Table of calculated minimum direct gaps for crystals of four elements

The minimum direct gaps reported here for 15 crystals of four elements are calculated values. They were obtained with GPAW, using LDA. The geometries were not relaxed in these calculations but had been optimized earlier with PBE. The mean atomic mass is not a calculated quantity. It follows directly from the chemical formula.

| crystal | mean atomic mass (u) | minimum direct gap (eV) |
|---|---|---|
| CaYGaO4 (I4mm) | 37.5 | 4.106 |
| Ba2LaSbO6 (R-3) | 63.1 | 3.718 |
| Sr2ZrHfO6 (P4/m) | 54.1 | 3.519 |
| LaScBi2O6 (R3) | 69.8 | 3.023 |
| HfZn2GeO6 (R3) | 47.8 | 2.751 |
| SrHfAl2O6 (P-3m1) | 41.6 | 2.716 |
| Sr3HfTi2O9 (P4/mmm) | 45.4 | 2.028 |
| MgZn2SeS2 (P3m1) | 49.7 | 1.425 |
| HfGaN2F (P-6m2) | 59.0 | 1.412 |
| TiAl2PbO6 (R32) | 40.5 | 1.248 |
| SrScCuS3 (Cmcm) | 48.7 | 1.049 |
| Mg2ZrTiO6 (P4/mmm) | 28.4 | 1.004 |
| LaScGaN3 (P3m1) | 49.3 | 0.923 |
| Cs4NbTlBr12 (R-3m) | 99.3 | 0.630 |
| AlGaIn2P4 (P3m1) | 56.3 | 0.517 |

- Of the crystals listed, CaYGaO4 has the largest minimum direct gap (4.106 eV) and AlGaIn2P4 the smallest minimum direct gap (0.517 eV).
- For the crystals in the table, the mean atomic mass gives no clear indication of the minimum direct gap.
- A similar mean atomic mass does not imply a similar minimum direct gap, as the comparison of HfZn2GeO6 (47.8 u, 2.751 eV) with SrScCuS3 (48.7 u, 1.049 eV) shows.